Calculated band gaps of crystals of space group R3m

For 13 crystals of space group R3m, the band gaps come from calculations with PBE+D3 in GPAW 26.7.0. The table collects them. The crystal structures were relaxed beforehand with another method, PBE+D3(BJ). The calculations do not give the mean atomic mass. It is derived from the formula of each crystal.

| crystal | mean atomic mass (u) | band gap (eV) |
|---|---|---|
| GaAsTeSe2 | 86.04 | 0.00 |
| SnPbP2 | 96.96 | 0.46 |
| MgSiN2 | 20.10 | 1.65 |
| Sb2Te2S | 106.16 | 0.44 |
| GePbAs2 | 107.42 | 0.00 |
| AlGaTeSe2 | 76.45 | 0.00 |
| BiSb7Te12 | 129.62 | 0.00 |
| AgAuBr2O8 | 49.39 | 0.00 |
| CuHClF | 29.75 | 0.87 |
| Bi2TeSeS | 131.32 | 0.78 |
| GaS | 50.89 | 1.52 |
| HgPI | 119.49 | 0.00 |
| LuTlPI | 134.31 | 1.59 |

In this table, the band gap and the mean atomic mass show no clear relation.